For this numerical experiment the mean nearest-neighbour distance and density of states near the Fermi level of 10 films with (001) faces were calculated with optB88-vdW, using CP2K 2026.2, and the results are collected in the following table.

```
crystal	crystal structure	film	mean nearest-neighbour distance (Å)	DOS within 0.2 eV of the Fermi level (states/eV per atom)
Ta4V3Mo2C9(001)	–	14 Å, Mo at the surface	2.12	0.5
Ta4Nb2V3C9(001)	–	14 Å, Nb at the surface	2.13	0.6
Ta2VC3(001)	–	14 Å, Ta at the surface	2.14	0.6
CoNi3Si4(001)	–	11 Å, Co at the surface	2.28	0.4
Ni3PdSi4(001)	–	11 Å, Pd at the surface	2.29	0.3
Ni3PtSi4(001)	–	11 Å, Pt at the surface	2.30	0.4
Al2CuAgAu(001)	–	9 Å, Au at the surface	2.55	0.3
KVSe2(001)	C2/c	10.4 Å	2.57	0.8
TiGe2(001)	Fddd	10.9 Å	2.62	0.8
Al2CuAg2(001)	–	9 Å, Ag at the surface	2.63	0.3
```

The mean nearest-neighbour distance of Al2CuAg2(001), 2.63 Å, is the largest in the set, whereas that of Ta4V3Mo2C9(001), 2.12 Å, is the smallest. The values of density of states near the Fermi level give no useful indication of the mean nearest-neighbour distance within this set of crystals.